Calculated with PBE in VASP 6.6.1: mean nearest-neighbour distance, band gap and formation energy for 14 crystals that contain sulfur. Mean atomic mass is not a calculated result. It follows from the formula.

```
crystal              mean nearest-neighbour distance (Å)  band gap (eV)  formation energy (eV/atom)  mean atomic mass (u)
Mg3B2S6 (Pnnm)                                     2.035           1.79                      −0.932                 26.08
CuBS2 (I-42d)                                      2.036           1.76                      −0.346                 34.62
VMnCoS4 (Imma)                                     2.310           0.00                      −0.547                 41.86
CuAgAsS3 (Cc)                                      2.324           0.00                      −0.104                 57.09
Si2Te3S (C2)                                       2.359           1.23                      −0.170                 78.50
TaCu3Se3S (R3m)                                    2.381           1.64                      −0.549                 80.07
NbMn2AlS6 (R3)                                     2.408           0.00                      −0.768                 42.21
Zn2SeS (P2_1/m)                                    2.409           0.48                      −0.499                 60.45
SrLi2Ta2S7 (I4/mmm)                                2.493           0.00                      −1.120                 57.32
Y2CdS4 (spinel)                                    2.633           1.12                      −1.686                 59.78
Rb2TaNbS6 (Fm-3m)                                  2.646           0.00                      −0.970                 63.72
ScAuSeS (R3m)                                      2.657           0.77                      −0.868                 88.24
MgSnPb4Se2S4 (Pm)                                  2.854           0.19                      −0.627                104.83
Ce2TeS2 (P-3m1)                                    2.901           0.00                      −1.821                 94.39
```

Of all entries, Ce2TeS2 has the largest mean nearest-neighbour distance, 2.901 Å, and Mg3B2S6 the smallest mean nearest-neighbour distance, 2.035 Å. Mean nearest-neighbour distance tends to be larger where mean atomic mass is higher. Compare Si2Te3S and SrLi2Ta2S7. Si2Te3S has a higher mean atomic mass (78.50 u vs 57.32 u), but its mean nearest-neighbour distance is smaller: 2.359 Å vs 2.493 Å.

Band gaps from PBE are usually smaller than measured ones.